## Crystals of space group I4mm, with computed volume per atom and density of states near the Fermi level

For 12 crystals of space group I4mm, the volume per atom and density of states near the Fermi level were calculated with r2SCAN, using the unnamed code, and the results are collected in the following table. The mean atomic mass is included for reference. It is fixed by the formula and does not come from the calculations.

| crystal | mean atomic mass (u) | volume per atom (Å³) | DOS within 0.2 eV of the Fermi level (states/eV per atom) |
|---|---|---|---|
| GaInBN3 | 39.56 | 10.2 | 0.1 |
| SrAuGe3 | 100.50 | 21.7 | 0.2 |
| SnP | 74.84 | 22.4 | 0.2 |
| LaAl3Cu | 56.68 | 19.6 | 0.3 |
| NbWO5 | 50.96 | 18.3 | 0.3 |
| Al3NiRu | 48.14 | 13.0 | 0.3 |
| SrIrGe3 | 99.55 | 20.3 | 0.3 |
| ZrHfTiN3 | 59.93 | 11.2 | 0.3 |
| LaRuSi3 | 64.85 | 18.1 | 0.3 |
| BaGa3Cu | 82.01 | 21.3 | 0.4 |
| TaVSe5 | 89.54 | 36.8 | 0.6 |
| Ti3NbGe2 | 63.63 | 16.3 | 0.7 |

On the whole, a higher mean atomic mass is accompanied by a larger volume per atom, though some exceptions occur. Exceptions do occur. For SrIrGe3, a mean atomic mass of 99.55 u is found together with a volume per atom of 20.3 Å³, and for SnP, a mean atomic mass of 74.84 u together with a volume per atom of 22.4 Å³. Thus SrIrGe3 has the higher mean atomic mass, but its volume per atom is smaller. Of the crystals listed, TaVSe5 has the largest volume per atom (36.8 Å³), while GaInBN3 has the smallest volume per atom (10.2 Å³).